**Densities of states near the Fermi level of crystals of space group P3m1**

We run RPBE calculations in Quantum ESPRESSO on 8 crystals of space group P3m1 and collect their densities of states near the Fermi level in the table below. We take the crystal structures as relaxed beforehand with PBE, and compute everything here on top of them. Unlike the other columns, the mean atomic mass follows from the formula rather than from the calculations.

| crystal | mean atomic mass (u) | DOS within 0.2 eV of the Fermi level (states/eV per atom) |
|---|---|---|
| Si3C | 24.07 | 0.21 |
| ZrTiCrN3 | 38.85 | 0.40 |
| TiCrMoN3 | 39.64 | 0.46 |
| Mn2NCl | 39.83 | 0.75 |
| Si3Ge2Sn2C3 | 50.30 | 0.10 |
| HfTiCrN3 | 53.40 | 0.40 |
| ZrHf2C2N | 81.04 | 0.17 |
| Ge2Sn2Pb3C3 | 104.03 | 0.47 |

If we scan the density of states near the Fermi level column, Mn2NCl comes out on top and Si3Ge2Sn2C3 ends up at the bottom. We find no clear link between mean atomic mass and density of states near the Fermi level across this table. With 39.64 u for TiCrMoN3 and 39.83 u for Mn2NCl, the mean atomic mass barely differs, yet we get 0.46 states/eV per atom and 0.75 states/eV per atom for the density of states near the Fermi level. Group the 4 crystals that contain carbon together, and their mean density of states near the Fermi level comes to 0.24 states/eV per atom. The rest come to 0.50 states/eV per atom.